# The lattice parameter c and formation energy of crystals of space group P2_1/c

The lattice parameter c and formation energy of 8 crystals of space group P2_1/c were computed with vdW-DF-cx. SIESTA 5.4.2 was used for all runs, and the table shows the results.

<table>
<tr><th>crystal</th><th>c (Å)</th><th>formation energy (eV/atom)</th></tr>
<tr><td>CoAgBi4</td><td>6.582</td><td>0.182</td></tr>
<tr><td>CoAgP4</td><td>5.635</td><td>-0.144</td></tr>
<tr><td>CoAgAs4</td><td>5.969</td><td>0.006</td></tr>
<tr><td>Na2ZnO2</td><td>5.761</td><td>-1.543</td></tr>
<tr><td>SrVAs2</td><td>7.690</td><td>-0.613</td></tr>
<tr><td>Li2ZnO2</td><td>5.130</td><td>-1.749</td></tr>
<tr><td>ZrGeO4</td><td>5.071</td><td>-2.678</td></tr>
<tr><td>CoAgSb4</td><td>6.396</td><td>0.045</td></tr>
</table>

At the top of the range in formation energy is CoAgBi4, with 0.182 eV/atom. At the bottom is ZrGeO4, with -2.678 eV/atom. The formation energy and the lattice parameter c tend to rise together. A higher formation energy usually comes with a larger lattice parameter c. CoAgAs4 and SrVAs2 break the tendency. With 0.006 eV/atom, CoAgAs4 has a higher formation energy than SrVAs2, which has -0.613 eV/atom. Yet the lattice parameter c of CoAgAs4, 5.969 Å, is smaller than that of SrVAs2, 7.690 Å. Consider the series CoAgP4 -0.144 eV/atom, CoAgAs4 0.006 eV/atom, CoAgSb4 0.045 eV/atom, CoAgBi4 0.182 eV/atom. One element moves down its group, and the formation energy goes up each time. The 3 crystals that contain oxygen have a mean formation energy of -1.990 eV/atom. The others have a mean of -0.105 eV/atom.